Gap between filled and empty levels and maximum atomic spin moment of point defects in crystals that contain hafnium

Here we give calculated gap between filled and empty levels and maximum atomic spin moment for 8 point defects in crystals that contain hafnium. All values come from r2SCAN runs in VASP 6.6.1. Structural relaxation was done separately, with PBE.

```
crystal	crystal structure	defect	gap between filled and empty levels (eV)	max. spin moment of an atom (μB)
HfSnO4	I4_1/amd	V-doped, cell of 24 atoms	0.743	1.02
HfWO5	Pmma	W vacancy, cell of 27 atoms	0.000	0.96
Zr3HfO8	I-42m	Zr vacancy (site 2 of 2), cell of 23 atoms	0.236	0.65
ZrHfO4	Cmmm	Hf vacancy, cell of 23 atoms	0.000	0.62
Hf2SiGeO8	I-4	12.5% N	1.934	0.58
Li6Hf2O7	C2/c	Y-doped, cell of 30 atoms	0.000	0.24
ZrHf2TiO8	Pm	Cl-doped, cell of 24 atoms	0.812	0.13
HfGe2SnO8	I-4	Ga-doped, cell of 48 atoms	0.000	0.10
```

Within this set, maximum atomic spin moment and gap between filled and empty levels appear unrelated.